## Calculated Fermi velocity and net spin moment per atom of crystals that contain nickel

Listed below are 11 crystals that contain nickel with their Fermi velocity and net spin moment per atom. All values were computed with revPBE using FLEUR. All calculations use structures previously relaxed with PBEsol.

```
crystal      structure  mean Fermi velocity (×10⁵ m/s)  net moment per atom (μB)
NiCu2Ru         P4/mmm                           2.135                     0.398
CoNiPt2          I-4m2                           2.995                     0.809
MnFeNiPt          Pmmm                           2.894                     1.435
NiMoSi    half-Heusler                           2.086                     0.467
MnNi         CsCl type                           3.484                     2.169
AlNi3       Cu3Au type                           2.315                     0.140
Fe2Ni        CdI2 type                           2.717                     1.892
NiAg         CsCl type                           2.336                     0.095
GaNi3       Cu3Au type                           2.328                     0.157
FeNiPdPt          Pmmm                           3.238                     1.172
FeNi3       Cu3Au type                           3.054                     1.190
```

Crystals with a larger net spin moment per atom tend to have a higher Fermi velocity. An exception is NiMoSi: its net spin moment per atom is larger than that of NiAg (0.467 μB against 0.095 μB), yet its Fermi velocity is lower (2.086 ×10⁵ m/s against 2.336 ×10⁵ m/s).

The tendency also fails for Fe2Ni relative to FeNiPdPt. With a larger net spin moment per atom (1.892 μB against 1.172 μB), Fe2Ni has a Fermi velocity of 2.717 ×10⁵ m/s, which is lower than the 3.238 ×10⁵ m/s of FeNiPdPt. Within the table, the 4 crystals that contain iron show a mean net spin moment per atom of 1.422 μB, compared with 0.605 μB for those that do not. No crystal in the table exceeds MnNi in net spin moment per atom (2.169 μB), and none falls below NiAg (0.095 μB).